**Calculated energy above the bulk and ionisation energy for sheets that contain selenium**

This entry records energy above the bulk and ionisation energy for 8 sheets that contain selenium. None of the values are measured: each comes from an r2SCAN+rVV10 calculation in VASP.

| crystal | form | energy above the bulk (J/m²) | ionisation energy (eV) |
|---|---|---|---|
| BiSbTeSe2 | 2 layers | 0.31 | 5.6 |
| InSe | 3 layers | 0.24 | 5.8 |
| Sn3Se3S | 2 layers | 0.51 | 4.9 |
| MoSe2 | 3 layers | 0.38 | 5.3 |
| VCrP2Se8 | 2 layers | 0.28 | 5.3 |
| Sb4Se3S3 | single layer | 0.30 | 5.7 |
| Ge2Bi2Se5 | single layer | 0.29 | 5.6 |
| Sc2Ge2Se5 | 2 layers | 0.27 | 5.9 |

Ionisation energy and energy above the bulk broadly run against each other here: a higher ionisation energy usually comes with a lower energy above the bulk. It does not hold for BiSbTeSe2 against VCrP2Se8: ionisation energy 5.6 eV against 5.3 eV, but energy above the bulk 0.31 J/m² against 0.28 J/m², so the energy above the bulk of BiSbTeSe2 is higher. The highest energy above the bulk in the table belongs to Sn3Se3S (0.51 J/m²), and the lowest to InSe (0.24 J/m²).